For 12 crystals of three elements, the net spin moment per atom and band gap on the k-point mesh were calculated with r2SCAN using VASP 6.6.1. The results are given in the table below. All crystal structures had been relaxed with PBE+U before these calculations. A gap below 0.1 eV counts as zero. The mean atomic mass column was determined from the composition alone and did not depend on the calculations.

\begin{tabular}{lrrr}
\hline
crystal & mean atomic mass (u) & net moment per atom (μB) & gap on the k-point mesh (eV) \\
\hline
La2Cr2O7 (Cc) & 44.89 & 0.36 & 0.00 \\
Cr2Sn2O7 (I4\_1/amd) & 41.22 & 0.00 & 0.92 \\
Rb3Cr2F9 (P6\_3/mmc) & 37.96 & 0.00 & 3.25 \\
TiFe5O8 (R-3m) & 32.51 & 0.22 & 0.00 \\
MnZnF5 (C2/c) & 30.76 & 0.00 & 1.26 \\
Cr2Ni2O7 (C2/m) & 30.31 & 0.55 & 0.00 \\
SrVF7 (P2\_1/m) & 30.17 & 0.00 & 2.42 \\
LiNi3F7 (C2/c) & 28.73 & 0.00 & 1.07 \\
Ni2PO5 (I4\_1/amd) & 28.54 & 0.38 & 0.00 \\
MnCr5O12 (C2) & 28.16 & 0.72 & 0.00 \\
KVF5 (Pmc2\_1) & 26.43 & 0.00 & 0.99 \\
CrAl2F9 (P-3m1) & 23.08 & 0.25 & 3.12 \\
\hline
\end{tabular}

A tendency was seen for the net spin moment per atom to be smaller in crystals with a larger band gap on the k-point mesh. Compared with Cr2Sn2O7, CrAl2F9 had a larger band gap on the k-point mesh (3.12 eV against 0.92 eV) but a larger net spin moment per atom (0.25 μB against 0.00 μB), contrary to the trend.